## Table of lattice parameter a and density for crystals of the Cu3Au type

Listed here are 10 crystals of the Cu3Au type, each with its lattice parameter a and density as calculated in VASP 6.6.1 at the PBE level. Measured volumes are usually slightly smaller than those from PBE, so the calculated densities tend to be slightly too low.

| crystal | a (Å) | density (g/cm³) |
|---|---|---|
| Au3S | 4.15 | 14.49 |
| BaRu3 | 4.21 | 9.89 |
| PdTe3 | 4.66 | 8.03 |
| BeTe3 | 4.66 | 6.44 |
| MoBr3 | 4.46 | 6.27 |
| Sn3Cl | 4.78 | 5.94 |
| V3F | 3.72 | 5.54 |
| Sc3H | 4.34 | 2.75 |
| Al3Cl | 4.35 | 2.35 |
| Li3Ti | 4.13 | 1.61 |

The lattice parameter a does not follow the density in any recognisable pattern across this set. Sn3Cl shows the largest lattice parameter a in this set, 4.78 Å, and V3F the smallest, 3.72 Å.